# Birefringence and density of crystals of space group I4mm from calculation

We report the birefringence and density of 8 crystals of space group I4mm. Each value was calculated with PBEsol, as implemented in VASP 6.6.1.

```
crystal	birefringence, extraordinary less ordinary index	density (g/cm³)
MgTi2PbO6	-0.05	5.49
Hg2IF	0.52	7.83
Cs2NaLaBr5Cl	-0.01	3.89
HfTiPb2O6	-0.05	9.34
SrLaGaO4	0.05	6.49
BaPb3O4	-0.21	8.43
SrLaInO4	0.08	6.36
SrLaAlO4	0.02	6.02
```

Values of the birefringence lie between -0.21, for BaPb3O4, and 0.52, for Hg2IF. The birefringence and the density show no clear relation in this set. Going down the group (SrLaAlO4 0.02, SrLaGaO4 0.05, SrLaInO4 0.08), the birefringence increases at every step.